**Computed densities of states near the Fermi level of crystals of space group P3m1**

I calculated the densities of states near the Fermi level of 11 crystals of space group P3m1 with MS2 in VASP 6.6.1, and the results are in the table below. Before these calculations, the structures had been relaxed with PBEsol. The mean atomic mass needs no calculation of this kind, since it follows from the formula of each crystal.

```json
[
  {"crystal": "MnHgTeSe", "mean atomic mass (u)": 115.52, "DOS within 0.2 eV of the Fermi level (states/eV per atom)": 0.062},
  {"crystal": "Ta2WCN2", "mean atomic mass (u)": 97.63, "DOS within 0.2 eV of the Fermi level (states/eV per atom)": 0.094},
  {"crystal": "MnBiSeS", "mean atomic mass (u)": 93.74, "DOS within 0.2 eV of the Fermi level (states/eV per atom)": 0.666},
  {"crystal": "ZnHgSeO", "mean atomic mass (u)": 90.23, "DOS within 0.2 eV of the Fermi level (states/eV per atom)": 0.303},
  {"crystal": "MnMoSeS", "mean atomic mass (u)": 65.48, "DOS within 0.2 eV of the Fermi level (states/eV per atom)": 0.646},
  {"crystal": "NiRu2Mo2Si4", "mean atomic mass (u)": 62.79, "DOS within 0.2 eV of the Fermi level (states/eV per atom)": 0.621},
  {"crystal": "Mn2Fe3Co", "mean atomic mass (u)": 56.06, "DOS within 0.2 eV of the Fermi level (states/eV per atom)": 1.187},
  {"crystal": "BaSiBH", "mean atomic mass (u)": 44.31, "DOS within 0.2 eV of the Fermi level (states/eV per atom)": 0.065},
  {"crystal": "Ni2NCl", "mean atomic mass (u)": 41.71, "DOS within 0.2 eV of the Fermi level (states/eV per atom)": 0.749},
  {"crystal": "Al3NiCu", "mean atomic mass (u)": 40.64, "DOS within 0.2 eV of the Fermi level (states/eV per atom)": 0.198},
  {"crystal": "B4AsN3", "mean atomic mass (u)": 20.02, "DOS within 0.2 eV of the Fermi level (states/eV per atom)": 0.194}
]
```

The lowest density of states near the Fermi level belongs to MnHgTeSe, at 0.062 states/eV per atom. The highest belongs to Mn2Fe3Co, at 1.187 states/eV per atom. Knowing the mean atomic mass of one of these crystals doesn't tell you much about its density of states near the Fermi level. If you separate the 4 crystals that contain manganese from the others, the mean density of states near the Fermi level comes to 0.640 states/eV per atom for them and 0.318 states/eV per atom for the rest.